**Computed surface energy and mean nearest-neighbour distance for a set of films that contain copper**

The following table reports calculated surface energy and mean nearest-neighbour distance for 15 films that contain copper. The calculations were made with MACE-MPA-0, and MACE was used throughout.

```
crystal           crystal structure    film  surface energy (J/m²)  mean nearest-neighbour distance (Å)
ZnCuO2(11-20)                  P3m1   8.0 Å                  0.713                                1.925
BaSrCuO3(100)                  C2/m   6.5 Å                  0.421                                2.187
CoCu(11-20)                 WC type   5.0 Å                  1.829                                2.388
Co2Ni2Cu(10-11)                R-3m   8.5 Å                  2.443                                2.407
AlCoCuW(110)                   P4mm   3.9 Å                  2.006                                2.417
AlCu(10-11)                    R-3m   4.8 Å                  0.939                                2.454
Al4CuRu(100)                   I422   5.9 Å                  1.559                                2.473
Al3Cu4AgPt2(010)                 Cm   4.2 Å                  1.092                                2.506
NiCu4Ag(010)                     Cm   7.4 Å                  1.318                                2.519
Cu5Pt(010)                     Cmmm  21.5 Å                  1.463                                2.586
ZnGaCuIr(100)                 I-4m2   9.5 Å                  1.260                                2.588
CuPt(11-20)                    R-3m   8.2 Å                  1.871                                2.605
Cu3Sn(100)                     Pmmn   6.5 Å                  0.786                                2.640
TaCu(11-20)                    R-3m   8.3 Å                  1.827                                2.641
CuPtSn2(11-20)                P-3m1   6.2 Å                  0.792                                2.672
```

For the crystals listed, knowledge of the mean nearest-neighbour distance gives little indication of the surface energy.